**Point defects in crystals that contain zirconium: calculated density of states near the Fermi level, outward shift of the neighbours, defect formation energy and maximum shift of a host atom**

For each of 9 point defects in crystals that contain zirconium, we calculated the density of states near the Fermi level, outward shift of the neighbours, defect formation energy and maximum shift of a host atom with r2SCAN, using the unnamed code.

| crystal | crystal structure | defect | DOS within 0.4 eV of the Fermi level (states/eV per atom) | mean outward shift of neighbours (Å) | defect formation energy (eV) | max. shift of a host atom (Å) |
|---|---|---|---|---|---|---|
| Zr2Sb | I4/mmm | Zr vacancy (8-fold site), cell of 29 atoms | 0.702 | -0.12 | 1.25 | 0.2 |
| ZrRu | CsCl type | Ru vacancy, cell of 31 atoms | 0.356 | -0.05 | 0.66 | 0.1 |
| ZrHfTi2Si8 | Cm | Ti-on-Si antisite (site 2 of 6), cell of 24 atoms | 0.282 | 0.01 | -0.26 | 0.2 |
| Zr3HfCN3 | Pmmm | N-on-C antisite, cell of 32 atoms | 0.293 | 0.02 | -1.46 | 0.0 |
| YZrHf2 | Pmm2 | Hf vacancy (next to 6 Hf, 2 Y and 4 Zr), cell of 31 atoms | 1.017 | 0.02 | 2.86 | 0.2 |
| ZrSi2 | Cmcm | Si vacancy (next to 4 Si and 4 Zr), cell of 53 atoms | 0.209 | 0.02 | 1.37 | 0.1 |
| ZrTa2C3 | P-3m1 | Ta vacancy, cell of 23 atoms | 0.228 | 0.07 | 5.62 | 0.1 |
| ZrTi7N4 | Amm2 | Ti vacancy (site 3 of 4), cell of 23 atoms | 0.572 | 0.08 | 3.89 | 0.1 |
| Zr5Sn2C3 | R-3m | Zr vacancy (site 3 of 3), cell of 29 atoms | 0.316 | 0.17 | 4.97 | 0.2 |

Crystals with a higher defect formation energy tend to have a larger outward shift of the neighbours as well, though not without exceptions. The trend has exceptions. The Zr vacancy in Zr2Sb has a higher defect formation energy than the N-on-C antisite in Zr3HfCN3 (1.25 eV against -1.46 eV), yet its outward shift of the neighbours, -0.12 Å, is smaller than that of the N-on-C antisite in Zr3HfCN3, 0.02 Å. The highest defect formation energy in the table, 5.62 eV, is found for the Ta vacancy in ZrTa2C3. At the other end, the N-on-C antisite in Zr3HfCN3 has the lowest defect formation energy, -1.46 eV. Mean defect formation energy: 0.38 eV for the 3 crystals that contain hafnium, 2.96 eV for all others.

Here the defects carry no charge, and the energies refer to atoms taken from or given to the pure elements.